Calculated densities of states near the Fermi level, crystals that contain silicon

Calculations with PBEsol in CP2K 2026.2 gave the densities of states near the Fermi level of 9 crystals that contain silicon, which are listed in the table. Before these calculations, all structures were relaxed with LDA. No calculation was needed for the mean atomic mass, which followed from the formula.

| crystal | DOS within 0.2 eV of the Fermi level (states/eV per atom) | mean atomic mass (u) |
|---|---|---|
| TiSi (Cmmm) | 0.544 | 37.98 |
| Co2RuSi6 (P-3m1) | 0.337 | 43.05 |
| Co2PdSi6 (P-3m1) | 0.258 | 43.64 |
| Ni4Si3Ge (Pm) | 0.266 | 48.96 |
| NiPtSi2 (P4mm) | 0.241 | 77.49 |
| TaSi2 (P6_222) | 0.360 | 79.04 |
| Pd2Si (P-62m) | 0.197 | 80.31 |
| PdPtSi2 (Pmn2_1) | 0.226 | 89.42 |
| HfSi (Pnma) | 0.214 | 103.29 |

Of all entries, TiSi had the highest density of states near the Fermi level, at 0.544 states/eV per atom, and Pd2Si the lowest, at 0.197 states/eV per atom. A higher density of states near the Fermi level tended to go with a lower mean atomic mass in this table. TaSi2 and Co2PdSi6 did not fit this. The density of states near the Fermi level of TaSi2 was higher (0.360 states/eV per atom against 0.258 states/eV per atom), but its mean atomic mass, 79.04 u, was higher than the 43.64 u of Co2PdSi6. Of the crystals in the table, 3 contain palladium. Their mean density of states near the Fermi level was 0.227 states/eV per atom, against 0.327 states/eV per atom for the others.